The effective electron mass, minimum direct gap and effective hole mass of single layers

We calculated the effective electron mass, minimum direct gap and effective hole mass of 6 single layers. The calculations used rVV10 and were run in Quantum ESPRESSO 7.5.

| crystal | electron mass (mₑ) | minimum direct gap (eV) | hole mass (mₑ) |
|---|---|---|---|
| BN | 1.0 | 4.683 | 0.65 |
| SnPb5O6 | 0.5 | 2.203 | 6.41 |
| CdCl2 | 0.5 | 3.691 | 1.09 |
| YSiTe3 | 0.4 | 1.053 | 0.24 |
| PbBi2Te4 | 0.1 | 1.207 | 0.81 |
| PbAs2Te2Se2 | 0.1 | 0.951 | 0.21 |

At the top of the range in minimum direct gap is BN, with 4.683 eV. At the bottom is PbAs2Te2Se2, with 0.951 eV. In general, a larger effective electron mass goes with a larger minimum direct gap. YSiTe3 and PbBi2Te4 break the tendency. With 0.4 mₑ, YSiTe3 has a larger effective electron mass than PbBi2Te4, which has 0.1 mₑ. Yet the minimum direct gap of YSiTe3, 1.053 eV, is smaller than that of PbBi2Te4, 1.207 eV. Of the crystals in the table, 3 contain tellurium. They average 1.070 eV in minimum direct gap. The remaining crystals average 3.526 eV.